The work function and density of states near the Fermi level of 8 films that contain rhodium fill the table below. None of these numbers is measured. SIESTA computes them all with AM05. The structures come from an earlier relaxation with PBEsol.

\begin{tabular}{lrrrr}
\hline
crystal & crystal structure & film & work function (eV) & DOS within 0.2 eV of the Fermi level (states/eV per atom) \\
\hline
CoRh2Ru(100) & – & 8 Å, Ru at the surface & 5.15 & 1.6 \\
AlCoRh2(100) & – & 8 Å, Al at the surface & 4.71 & 1.2 \\
Rh3Te4(001) & C2/m & 11.8 Å & 4.58 & 0.7 \\
K2RhF6(10-10) & – & 10 Å, K at the surface & 5.06 & 0.8 \\
CoNiRh2(100) & – & 8 Å, Ni at the surface & 4.98 & 1.6 \\
CoRh(100) & – & 8 Å, Co at the surface & 4.94 & 1.5 \\
RhGe(100) & Pnma & 8.5 Å & 4.50 & 0.7 \\
CsKRhF6(10-10) & – & 10 Å, Cs at the surface & 4.16 & 0.8 \\
\hline
\end{tabular}

- Crystals with a larger work function mostly have a higher density of states near the Fermi level as well.
- Compare Rh3Te4(001) with CsKRhF6(10-10). The work function is larger for Rh3Te4(001), 4.58 eV against 4.16 eV, and still the density of states near the Fermi level of Rh3Te4(001) is lower: 0.7 states/eV per atom against 0.8 states/eV per atom.
- CoRh2Ru(100) has the largest work function in the table, 5.15 eV, while CsKRhF6(10-10) has the smallest, 4.16 eV.
- The 4 crystals that contain cobalt have a mean work function of 4.95 eV, while the others average 4.58 eV.